Crystals of three elements, computed minimum direct gaps

This table covers 16 crystals of three elements. The columns give minimum direct gaps, calculated with PBEsol in Quantum ESPRESSO 7.5. The crystal structures were relaxed beforehand with PBE, a different method. The mean atomic mass is not a calculated result. It follows from the formula.

| crystal | mean atomic mass (u) | minimum direct gap (eV) |
|---|---|---|
| Na2CO3 (C2/m) | 17.7 | 3.78 |
| Si4GeC5 (P3m1) | 24.5 | 2.75 |
| LiIO4 (I4_1/a) | 33.0 | 2.25 |
| Al2InN3 (P-3m1) | 35.1 | 2.65 |
| SiGe5N8 (Pm) | 35.9 | 2.10 |
| Al5As2P3 (R3m) | 37.8 | 2.01 |
| TiSnO4 (Cmmm) | 38.4 | 1.57 |
| ZrTiS4 (P-4m2) | 44.6 | 0.29 |
| HfSiO4 (P2_1/c) | 45.1 | 3.08 |
| ZnSnO3 (C2/m) | 46.4 | 0.64 |
| Al8As7P (Pm) | 48.2 | 1.35 |
| Zr5SnN8 (F-43m) | 49.1 | 0.88 |
| HfGeO4 (Cmmm) | 52.5 | 1.47 |
| Zr3HfS8 (P-4m2) | 59.1 | 0.79 |
| CsReS4 (I4_1/amd) | 74.6 | 1.21 |
| Cd3PbTe4 (R3m) | 131.9 | 0.85 |

Na2CO3 has the largest minimum direct gap in the table, 3.78 eV. The smallest minimum direct gap belongs to ZrTiS4, with 0.29 eV. A higher mean atomic mass mostly goes with a smaller minimum direct gap. Compare HfGeO4 and ZrTiS4. For HfGeO4, the mean atomic mass is 52.5 u, for ZrTiS4 it is 44.6 u. So the mean atomic mass of HfGeO4 is higher. But the minimum direct gap of HfGeO4, 1.47 eV, is larger than that of ZrTiS4, 0.29 eV. HfSiO4 and SiGe5N8 likewise do not follow the tendency. For HfSiO4, the mean atomic mass is 45.1 u. For SiGe5N8, it is 35.9 u. The minimum direct gap is 3.08 eV for HfSiO4 and 2.10 eV for SiGe5N8. So HfSiO4 has the higher mean atomic mass, but its minimum direct gap is larger. The mean minimum direct gap is 0.65 eV for the 3 crystals that contain zirconium. It is 1.98 eV for the rest.